Computed defect formation energy and maximum shift of a host atom of selected hydrogen interstitials

The table below lists the defect formation energy and maximum shift of a host atom of 9 hydrogen interstitials, calculated with r2SCAN in VASP 6.6.1.

| crystal | crystal structure | defect | defect formation energy (eV) | max. shift of a host atom (Å) |
|---|---|---|---|---|
| Y | hcp | H interstitial, cell of 37 atoms | −1.185 | 0.147 |
| MgSc7 | P-6m2 | H interstitial, cell of 25 atoms | −0.834 | 0.022 |
| TiSi | Pnma | H interstitial, cell of 33 atoms | 0.228 | 0.074 |
| ZrAl3 | I4/mmm | H interstitial, cell of 33 atoms | 0.409 | 0.070 |
| ZrH2 | I4/mmm | H interstitial, cell of 25 atoms | 0.510 | 0.045 |
| HfTiC2 | R-3m | H interstitial, cell of 29 atoms | 0.660 | 0.105 |
| NbSi2 | P6_222 | H interstitial, cell of 28 atoms | 0.789 | 0.134 |
| CdAs2 | I4_122 | H interstitial, cell of 25 atoms | 1.188 | 0.558 |
| BaSr3F8 | Pm-3m | H interstitial, cell of 25 atoms | 2.300 | 0.014 |

At the top of the range for defect formation energy is the H interstitial in BaSr3F8, with 2.300 eV. At the bottom is the H interstitial in Y, with −1.185 eV. For this set of crystals, the defect formation energy neither rises nor falls consistently with the maximum shift of a host atom. The defects considered here carry no charge. Their energies are given for atoms exchanged with the pure elements.